# Sheets that contain tellurium: calculated mean nearest-neighbour distance, effective electron mass and ionisation energy

The following table gathers calculated values of the mean nearest-neighbour distance, effective electron mass and ionisation energy for 9 sheets that contain tellurium. All of them come from PBEsol calculations carried out in VASP 6.6.1.

```
crystal,mean nearest-neighbour distance (Å),electron mass (mₑ),ionisation energy (eV)
MoTeSe,2.5862,0.59,5.045
In2TeSe,2.7045,0.41,5.220
ZnBiSbTe4,2.9357,0.21,4.795
In8Te2Se5S,2.6439,0.17,5.815
SrBiTe2F,2.7635,0.13,5.281
BiSb3Te4SeS,2.9379,0.09,5.007
BiSb3Te4S2,2.9207,0.09,5.059
BiSb5Te6Se3,2.9698,0.09,5.013
Bi5SbTe9,3.0553,0.09,5.258
```

Averaged over the 6 crystals that contain bismuth, the effective electron mass is 0.12 mₑ, compared with 0.39 mₑ for the remaining ones. There is a general tendency for the mean nearest-neighbour distance to be smaller where the effective electron mass is larger. One exception is ZnBiSbTe4: its effective electron mass of 0.21 mₑ is larger than that of SrBiTe2F (0.13 mₑ), but its mean nearest-neighbour distance, 2.9357 Å, is larger than the 2.7635 Å of SrBiTe2F.